For this part of the report we calculated the density of states near the Fermi level and volume per atom of 11 crystals of space group Pmmm that contain silicon using PBE in SIESTA, and the results are collected in the table.

| crystal | DOS within 0.2 eV of the Fermi level (states/eV per atom) | volume per atom (Å³) |
|---|---|---|
| Zr3HfSi4 | 0.48 | 18.211 |
| Hf2TaVSi4 | 0.53 | 16.088 |
| ZrTiSi2 | 0.53 | 16.514 |
| Hf2TiNbSi4 | 0.54 | 16.568 |
| TiPtSi2 | 0.56 | 14.496 |
| NbPtSi2 | 0.58 | 14.877 |
| ZrTi2NbSi4 | 0.59 | 15.951 |
| Ti3WSi4 | 0.60 | 14.739 |
| Ti2TaRuSi4 | 0.65 | 14.752 |
| TiVSi2 | 0.70 | 13.867 |
| Ti2TaPdSi4 | 0.72 | 15.016 |

The largest volume per atom we found belongs to Zr3HfSi4, at 18.211 Å³. The smallest belongs to TiVSi2, at 13.867 Å³. In general, the volume per atom goes down as the density of states near the Fermi level goes up, although not in every case. Ti2TaPdSi4 and TiPtSi2 depart from this pattern. The density of states near the Fermi level is higher for Ti2TaPdSi4 (0.72 states/eV per atom) than for TiPtSi2 (0.56 states/eV per atom), yet the volume per atom of Ti2TaPdSi4, at 15.016 Å³, is larger than the 14.496 Å³ found for TiPtSi2. For the 3 crystals in the table that contain hafnium, the mean volume per atom comes to 16.956 Å³. For all the others it is 15.027 Å³.